This table reports calculated band gap, mean nearest-neighbour distance and density for 6 crystals of space group R-3m. The calculations used SOGGA in VASP. Mean atomic masses were determined from the formulas and are not computed results.

\begin{tabular}{lrrrr}
\hline
crystal & band gap (eV) & mean atomic mass (u) & mean nearest-neighbour distance (Å) & density (g/cm³) \\
\hline
B & 1.2 & 11 & 1.72 & 2.5 \\
MgCN2 & 3.6 & 16 & 1.47 & 2.5 \\
Al4C3 & 1.1 & 21 & 1.96 & 3.0 \\
CaZrN2 & 0.3 & 40 & 2.30 & 5.1 \\
CaHfN2 & 0.4 & 62 & 2.28 & 8.1 \\
V2Ir3Ru3 & 0.0 & 123 & 2.66 & 15.3 \\
\hline
\end{tabular}

Sorting by band gap gives precisely the reverse of the sequence obtained by sorting by mean nearest-neighbour distance. With 3.6 eV, MgCN2 shows the largest band gap of the crystals listed, whereas V2Ir3Ru3 shows the smallest band gap, 0.0 eV.